## Computed band gap, ionisation energy and surface energy of films with (11-20) faces

For this part of the report, 16 films with (11-20) faces were calculated with r2SCAN in VASP 6.6.1, and their band gap, ionisation energy and surface energy are given in the table.

| crystal | crystal structure | film | band gap (eV) | ionisation energy (eV) | surface energy (J/m²) |
|---|---|---|---|---|---|
| ScInO3(11-20) | R3c | 10.8 Å | 2.5 | 6.8 | 1.56 |
| Al2InPN2(11-20) | P3m1 | 3.5 Å | 2.3 | 5.9 | 0.75 |
| AlInAsP(11-20) | P3m1 | 8.2 Å | 2.0 | 5.7 | 0.68 |
| InP(11-20) | wurtzite | 8.3 Å | 1.9 | 5.6 | 0.64 |
| Al2AsP(11-20) | R3m | 7.9 Å | 1.6 | 5.8 | 0.92 |
| MgHgTe2(11-20) | R3m | 6.9 Å | 1.6 | 5.5 | 0.28 |
| B2PN(11-20) | R3m | 5.8 Å | 1.5 | 5.6 | −0.06 |
| AlInP2(11-20) | R3m | 9.9 Å | 1.4 | 5.6 | 0.80 |
| HgSe(11-20) | wurtzite | 6.6 Å | 1.3 | 5.8 | 0.17 |
| Ga2PN(11-20) | R3m | 7.0 Å | 1.3 | 5.5 | 0.57 |
| InAlSb2(11-20) | P3m1 | 8.9 Å | 1.3 | 5.1 | 0.45 |
| SnPbSe2(11-20) | R-3m | 8.7 Å | 1.2 | 4.7 | 0.22 |
| AlGa2SbAs2(11-20) | P3m1 | 8.2 Å | 1.2 | 5.1 | 0.63 |
| Al2SbP(11-20) | R3m | 12.4 Å | 0.9 | 5.1 | 0.63 |
| Ba2TlPCl2(11-20) | P-6m2 | 6.6 Å | 0.3 | 2.7 | 0.44 |
| InBSb2(11-20) | P3m1 | 6.1 Å | 0.2 | 4.0 | 0.10 |

- Crystals with a larger band gap tended to have a higher ionisation energy as well.
- MgHgTe2(11-20) and HgSe(11-20) went against this. With 1.6 eV, MgHgTe2(11-20) had a larger band gap than HgSe(11-20), which had 1.3 eV. Even so, the ionisation energy of MgHgTe2(11-20), 5.5 eV, was lower than that of HgSe(11-20), 5.8 eV.
- The band gap ranged from 0.2 eV for InBSb2(11-20) to 2.5 eV for ScInO3(11-20).